## Volume per atom and density of crystals that contain sulfur

Calculations with LDA in the unnamed plane-wave code gave volume per atom and density for 8 crystals that contain sulfur, as tabulated below. LDA typically underestimates volumes slightly, so the resulting densities are slightly high.

| crystal | structure | volume per atom (Å³) | density (g/cm³) |
|---|---|---|---|
| Ru2AsS | Pmm2 | 14.619 | 8.8 |
| ReW2MoS8 | P-6m2 | 16.942 | 7.4 |
| WS2 | R3m | 17.132 | 8.0 |
| ZrSiGe2S8 | C2/m | 18.489 | 3.9 |
| NbMoSe2S2 | P-6m2 | 18.786 | 6.1 |
| LaBiS2O | P4/nmm | 21.736 | 6.5 |
| MgCdS2 | I-42d | 22.801 | 3.7 |
| BaS2 | C2/c | 27.292 | 4.1 |

Ru2AsS has the highest density, 8.8 g/cm³, and MgCdS2 the lowest, 3.7 g/cm³. In most pairs of crystals, the one with the higher density has the smaller volume per atom. LaBiS2O and ZrSiGe2S8 do not fit this pattern. Density is higher for LaBiS2O (6.5 g/cm³ against 3.9 g/cm³), while its volume per atom is larger (21.736 Å³ against 18.489 Å³). LaBiS2O has the larger volume per atom, yet it is denser than ZrSiGe2S8. The reason is the mean atomic mass: 86 u for LaBiS2O against 43 u for ZrSiGe2S8.